Band gap and ionisation energy across a set of films that contain germanium

Using PBE in SIESTA, band gap and ionisation energy were calculated for 17 films that contain germanium, and the table gives the results. All structures come from an earlier relaxation with PBEsol, a different method.

| crystal | crystal structure | film | band gap (eV) | ionisation energy (eV) |
|---|---|---|---|---|
| CdCu2GeSe4(100) | I-42m | 11.5 Å | 0.7 | 5.438 |
| Al4GeO8(001) | C2/m | 15.1 Å | 2.0 | 6.628 |
| SiGe(110) | zinc blende | 15.7 Å, H-capped | 0.9 | 4.405 |
| HfGeO4(100) | I-4m2 | 3.8 Å | 3.2 | 7.617 |
| ZrGeO4(010) | Cmmm | 16.7 Å | 0.9 | 7.024 |
| SiGeSn(100) | C2/m | 6.2 Å, H-capped | 1.0 | 4.671 |
| GeSn2C(11-20) | R3m | 5.9 Å | 0.2 | 4.213 |
| Ge3C(11-20) | R3m | 3.6 Å | 0.5 | 4.506 |
| SiGeO4(100) | P-42_1m | 4.3 Å | 3.2 | 8.568 |
| Si3GeSn2(100) | Imm2 | 4.1 Å, H-capped | 1.5 | 4.841 |
| GeO2(001) | rutile | 8.7 Å | 0.5 | 6.847 |
| Si2Ge3Sn(010) | Imm2 | 18.2 Å, H-capped | 0.6 | 4.102 |
| Ge4Te2SeS(010) | Cm | 6.0 Å | 0.6 | 4.756 |
| GeSn(110) | zinc blende | 10.8 Å, H-capped | 0.6 | 4.338 |
| TiGeO4(001) | P-42_1m | 17.6 Å | 1.4 | 5.373 |
| ZnGeN2(100) | Pna2_1 | 10.9 Å | 1.2 | 5.251 |
| Ga2SiGeO7(010) | Cm | 8.2 Å | 2.8 | 7.568 |

In most cases, the ionisation energy is higher where the band gap is larger. Compare SiGeSn(100) with GeO2(001): SiGeSn(100) has the larger band gap, 1.0 eV against 0.5 eV, and still its ionisation energy (4.671 eV) is lower than that of GeO2(001) (6.847 eV). Likewise, Si3GeSn2(100) has a larger band gap than ZrGeO4(010) (1.5 eV vs. 0.9 eV), and still the ionisation energy of Si3GeSn2(100), 4.841 eV, is lower than that of ZrGeO4(010), 7.024 eV. A mean ionisation energy of 7.089 eV belongs to the 7 crystals that contain oxygen. For the remaining crystals it is 4.652 eV. Looking at the ionisation energy alone, the range runs from 4.102 eV for Si2Ge3Sn(010) to 8.568 eV for SiGeO4(100).